## Ionisation energy and electron affinity computed for films that contain bismuth

The table lists 6 films that contain bismuth with their ionisation energy and electron affinity. Every value comes from my PBE+rVV10L calculations in VASP. I should mention that the geometries were relaxed beforehand with PBEsol.

| crystal | crystal structure | film | ionisation energy (eV) | electron affinity (eV) |
|---|---|---|---|---|
| KMg3In2Bi3(100) | – | 7 Å, In at the surface | 4.5 | 4.35 |
| KMg3Tl2Bi3(100) | – | 7 Å, Tl at the surface | 4.4 | 4.19 |
| MgTiBi2O6(11-20) | R-3 | 11.3 Å | 5.7 | 3.72 |
| CuBiTeO(100) | P4/nmm | 8.0 Å | 3.8 | 3.70 |
| KMgBi(100) | – | 7 Å, K at the surface | 3.6 | 3.32 |
| BaLiBi(11-20) | P-6m2 | 9.7 Å | 2.8 | 2.75 |

I see a general trend: a higher ionisation energy usually comes with a larger electron affinity. I'd point out MgTiBi2O6(11-20) and KMg3In2Bi3(100) as a counterexample. MgTiBi2O6(11-20) has an ionisation energy of 5.7 eV and KMg3In2Bi3(100) one of 4.5 eV, while their electron affinities are 3.72 eV and 4.35 eV, so the electron affinity of MgTiBi2O6(11-20) is smaller. I get the highest ionisation energy for MgTiBi2O6(11-20) (5.7 eV) and the lowest ionisation energy for BaLiBi(11-20) (2.8 eV).